The table covers 11 crystals that contain sulfur. Their elastic constant C12, band gap and density were not measured but calculated, using r2SCAN as implemented in the unnamed plane-wave code.

```
crystal	C12 (GPa)	band gap (eV)	density (g/cm³)
TaCu3S4 (I-42m)	73.7	0.75	5.552
Sn2SeS (P4/mmm)	56.1	0.00	5.572
HgS (zinc blende)	53.6	0.00	7.415
ScS (NiAs type)	47.9	0.00	3.548
ZnHg4S5 (I-4m2)	38.2	0.16	6.938
LiIn2BiS2 (I-4m2)	25.4	0.00	5.166
Sn4Se3S5 (R3m)	25.0	0.97	4.821
FeCu3S4 (P-43m)	24.8	0.00	4.114
ZrSF2 (P4/mmm)	11.5	1.53	3.150
Li3CrS4 (P-43m)	3.0	0.00	1.630
Li3NbS4 (P-43m)	1.4	3.12	1.801
```

The elastic constant C12 was highest for TaCu3S4 and lowest for Li3NbS4, with values of 73.7 GPa and 1.4 GPa. A higher elastic constant C12 tended to go with a higher density in this table. TaCu3S4 and HgS did not fit this. The elastic constant C12 of TaCu3S4 was higher (73.7 GPa against 53.6 GPa), but its density, 5.552 g/cm³, was lower than the 7.415 g/cm³ of HgS. Likewise, ScS had a higher elastic constant C12 than LiIn2BiS2, 47.9 GPa compared with 25.4 GPa. Its density, at 3.548 g/cm³, was nevertheless lower than the 5.166 g/cm³ recorded for LiIn2BiS2. The 3 crystals that contain lithium had a mean elastic constant C12 of 9.9 GPa, the others one of 41.4 GPa.